**Results for crystals that contain chromium: band gap on the k-point mesh and net spin moment per atom outside the frozen 4f shells**

The table lists the band gap on the k-point mesh and net spin moment per atom outside the frozen 4f shells of 6 crystals that contain chromium, calculated with r2SCAN in VASP. The calculations start from structures relaxed earlier with PBE+U. Zero stands for any gap under 0.1 eV.

```json
[
  {"crystal": "HoCrTeO6 (P-31c)", "gap on the k-point mesh (eV)": 2.4, "net moment per atom, without frozen 4f (μB)": 0.33},
  {"crystal": "SmCrTeO6 (P-31c)", "gap on the k-point mesh (eV)": 2.4, "net moment per atom, without frozen 4f (μB)": 0.33},
  {"crystal": "Nd2CrSbO6 (I4mm)", "gap on the k-point mesh (eV)": 1.9, "net moment per atom, without frozen 4f (μB)": 0.30},
  {"crystal": "DyCrAgO4 (P4/nmm)", "gap on the k-point mesh (eV)": 0.0, "net moment per atom, without frozen 4f (μB)": 0.29},
  {"crystal": "LiSmCrO4 (C2)", "gap on the k-point mesh (eV)": 0.2, "net moment per atom, without frozen 4f (μB)": 0.29},
  {"crystal": "Sr2PrCr3O8 (P4/mmm)", "gap on the k-point mesh (eV)": 0.0, "net moment per atom, without frozen 4f (μB)": 0.00}
]
```

A larger band gap on the k-point mesh mostly goes with a larger net spin moment per atom outside the frozen 4f shells.